The following table holds formation energy, Debye temperature and shear modulus of 9 crystals that contain bismuth, as computed with PBE in VASP 6.6.1.

| crystal | structure | formation energy (eV/atom) | elastic Debye temperature (K) | shear modulus (GPa) |
|---|---|---|---|---|
| BiSb7 | R3m | 0.01 | 179.49 | 20 |
| TlBi2 | P6/mmm | -0.01 | 115.99 | 13 |
| AlGaBiSb | Pmm2 | -0.05 | 214.85 | 24 |
| NiBiO3 | R3c | -0.96 | 364.42 | 55 |
| BiVO4 | Cmmm | -1.65 | 417.96 | 60 |
| ScGaBi2O6 | R3 | -1.93 | 325.14 | 42 |
| NbBiO4 | P2/c | -2.15 | 347.43 | 46 |
| NaZrTiBiO6 | Cm | -2.47 | 293.99 | 24 |
| LaScAlBiO6 | R3 | -2.67 | 399.85 | 52 |

The shear modulus and the Debye temperature tend to rise together here: a higher shear modulus usually comes with a higher Debye temperature. NiBiO3 and LaScAlBiO6 do not fit the tendency. With the higher shear modulus (55 GPa against 52 GPa), NiBiO3 still has the lower Debye temperature (364.42 K against 399.85 K). For the shear modulus, BiVO4 leads the table with 60 GPa, and TlBi2 comes last with 13 GPa.